Using SevenNet-0 as implemented in SevenNet 0.13.0, the mean nearest-neighbour distance and surface energy were calculated for 20 films with (010) faces that contain silicon. The results are shown below.

| crystal | crystal structure | film | mean nearest-neighbour distance (Å) | surface energy (J/m²) |
|---|---|---|---|---|
| Y2Al2SiGe(010) | Amm2 | 6.0 Å | 2.7524 | 1.097 |
| Zr2SiGe(010) | Pmn2_1 | 14.0 Å | 2.6653 | 1.837 |
| WMoSi4(010) | Cmmm | 3.9 Å | 2.5987 | 1.541 |
| TaWSi4(010) | Cmmm | 11.9 Å | 2.5926 | 1.188 |
| Pd2SiGe(010) | Pmc2_1 | 18.5 Å | 2.4634 | 1.179 |
| NiRuSi2(010) | Pmn2_1 | 16.4 Å | 2.3782 | 1.827 |
| NiPdSi(010) | Amm2 | 11.2 Å | 2.3536 | 1.081 |
| PdPtSi2(010) | Pmc2_1 | 6.0 Å | 2.3528 | 1.338 |
| NiPtSi2(010) | Pmc2_1 | 5.7 Å | 2.3285 | 1.623 |
| TiNiSi(010) | Pnma | 3.7 Å | 2.3262 | 1.851 |
| Co2Si(010) | Pnma | 7.4 Å | 2.3070 | 1.918 |
| Ni2SiGe(010) | P2_1/m | 5.1 Å | 2.2852 | 1.278 |
| CoNiSi2(010) | Pmc2_1 | 11.5 Å | 2.2765 | 2.735 |
| Si2GeSnC2(010) | Cm | 6.9 Å | 1.9699 | 0.839 |
| CdSiN2(010) | Pna2_1 | 13.3 Å | 1.8634 | 1.505 |
| SiGeO4(010) | Cmmm | 6.2 Å | 1.7902 | 0.725 |
| Sc2TiSiO7(010) | Cm | 13.0 Å | 1.7899 | 1.192 |
| SiGeC(010) | C2/m | 5.1 Å | 1.7755 | 0.548 |
| Si2GeN4(010) | P2_1/m | 7.4 Å | 1.7084 | 2.315 |
| SiO2(010) | Cc | 4.4 Å | 1.6392 | 0.534 |

For this set, the surface energy and the mean nearest-neighbour distance appear to be unrelated. Looking down the mean nearest-neighbour distance column, the largest value belongs to Y2Al2SiGe(010) (2.7524 Å) and the smallest to SiO2(010) (1.6392 Å). An almost equal surface energy does not guarantee a similar mean nearest-neighbour distance. Pd2SiGe(010) and Sc2TiSiO7(010) have surface energies of 1.179 J/m² and 1.192 J/m², yet mean nearest-neighbour distances of 2.4634 Å and 1.7899 Å.